Computed values of Young's modulus, Poisson's ratio, lattice parameter b and lattice parameter a for crystals of space group P2/m that contain oxygen

The table lists the Young's modulus, Poisson's ratio, lattice parameter b and lattice parameter a of 10 crystals of space group P2/m that contain oxygen, calculated with rigid-ion Morse in LAMMPS 22 Jul 2025.

```
crystal    Young's modulus (GPa)  Poisson's ratio   b (Å)   a (Å)
Si3GeO8                    375.5            0.290  2.7877  4.3028
TiSi3O8                    340.4            0.302  2.8285  4.3267
SiGe3O8                    397.6            0.270  2.8546  4.3806
Li2CoGeO4                  176.7            0.281  2.9211  5.0724
SiGe2SnO8                  344.9            0.288  2.9444  4.4387
Mg4SiSnO8                  196.6            0.291  2.9932  5.0162
SiGeSn2O8                  331.1            0.282  3.0263  4.5328
GeSn3O8                    313.6            0.271  3.1070  4.6637
SiSn3O8                    296.1            0.287  3.1129  4.5968
Zr3GeO8                    312.0            0.305  3.1791  4.7307
```

With 0.305, Zr3GeO8 has the highest Poisson's ratio of all, while the Poisson's ratio of SiGe3O8, 0.270, is the lowest in the table. The Young's modulus does not follow the Poisson's ratio in any recognisable way within this table.

These calculations leave open whether all the crystals can be made, and a number of them exist only on paper.